## Computed density and volume per atom for crystals of two elements

The following table contains calculated values of the density and volume per atom for 16 crystals of two elements. The calculations were performed in the unnamed code with RPBE+D3(BJ).

```
crystal    structure  density (g/cm³)  volume per atom (Å³)
WC           WC type             17.0                  9.58
HfC        rock salt             14.1                 11.25
ZrB2          P6/mmm              6.9                  9.05
AlNi       CsCl type              6.9                 10.38
CdSe     zinc blende              6.1                 26.26
GaP      zinc blende              4.5                 18.58
AlAs     zinc blende              4.1                 20.80
TaN        rock salt             16.8                  9.64
BP       zinc blende              3.3                 10.60
TaRu          P4/mmm             16.9                 13.86
SnO2          rutile              7.0                 11.87
ZrN        rock salt              8.2                 10.70
TaC        rock salt             16.0                 10.02
MnPt          P4/mmm             16.1                 12.90
LiF        CsCl type              3.0                  7.21
BN          wurtzite              3.6                  5.75
```

The volume per atom and the density of these crystals do not appear to be related in any clear way. Density equals the mean atomic mass divided by the volume per atom. With the mass in u and the volume in Å³, the quotient is multiplied by 1.6605 to obtain g/cm³.